## Data set: band gap and lattice parameter a of crystals of space group Cc

The unnamed code was used with r2SCAN to calculate the band gap and lattice parameter a of the 9 crystals of space group Cc tabulated below. Please note that the mean atomic mass is fixed by the formula alone and is not one of the calculated quantities.

```
crystal,band gap (eV),a (Å),mean atomic mass (u)
Ni3PdGe4,0.0,6.98,71.6
Si3GeSn2N8,2.5,8.34,36.2
HfSi3Ge2N8,3.5,8.05,37.1
ZrSi3Ge2N8,3.5,8.05,30.9
Si3Ge3N8,3.9,8.00,29.6
Si3Sn3N8,1.9,8.55,39.5
NiPd3Ge4,0.0,7.09,83.6
Si3Ge2SnN8,3.3,8.10,32.9
ZnSnSbP,0.5,8.47,84.2
```

There is a broad tendency for a larger band gap to go with a lower mean atomic mass. One counter-example is HfSi3Ge2N8, whose band gap of 3.5 eV is larger than the 3.3 eV of Si3Ge2SnN8. Even so, its mean atomic mass is higher, at 37.1 u compared with 32.9 u.